Crystals that contain sulfur: volume per atom, shear modulus and density

Calculated here with PET-OMAD-S in UPET 0.3.1: volume per atom, shear modulus and density of 6 crystals that contain sulfur, one row per crystal. The mean atomic mass follows from the formula alone and is not an output of the runs.

```
crystal	structure	volume per atom (Å³)	mean atomic mass (u)	shear modulus (GPa)	density (g/cm³)
TaNbW2S8	Cmmm	18.848	74.8	44.26	6.6
Lu4Se3S	Pm-3m	20.996	121.1	16.86	9.6
MgCd2Hg3S6	Cm	24.613	86.9	15.73	5.9
Cd6TeSe3S2	C2	27.837	91.9	15.63	5.5
Cd4Se3S	Cm	27.270	89.8	14.75	5.5
CsKMgS2	P-4m2	29.644	52.1	10.04	2.9
```

Looking down the shear modulus column, the values run from 10.04 GPa for CsKMgS2 to 44.26 GPa for TaNbW2S8. Set side by side, volume per atom and shear modulus mostly run against each other, a larger volume per atom going with a lower shear modulus. An exception is Cd6TeSe3S2 against Cd4Se3S. Its volume per atom is larger (27.837 Å³ against 27.270 Å³), yet its shear modulus is higher (15.63 GPa against 14.75 GPa).